Below are 6 crystals of space group P4/mmm that contain palladium. For each, the table gives volume per atom and density of states near the Fermi level, calculated with r2SCAN+rVV10 in the unnamed plane-wave code.

| crystal | volume per atom (Å³) | DOS within 0.2 eV of the Fermi level (states/eV per atom) |
|---|---|---|
| GaPd5P | 14.58 | 0.125 |
| AlCuPd2 | 13.44 | 0.188 |
| InCuPd2 | 15.03 | 0.213 |
| ZnPd5Se | 15.42 | 0.259 |
| CdPd5Se | 16.15 | 0.291 |
| CaPd5Se | 16.84 | 0.362 |

At the top of the range is CaPd5Se, with the largest volume per atom: 16.84 Å³. At the bottom is AlCuPd2, with 13.44 Å³. Look at volume per atom and density of states near the Fermi level side by side. A larger volume per atom usually comes with a higher density of states near the Fermi level. Not every crystal fits. GaPd5P has a larger volume per atom than AlCuPd2 (14.58 Å³ against 13.44 Å³), but a lower density of states near the Fermi level (0.125 states/eV per atom against 0.188 states/eV per atom). Group the crystals by whether they contain selenium. There are 3 that do, with a mean volume per atom of 16.14 Å³. The others have a mean of 14.35 Å³.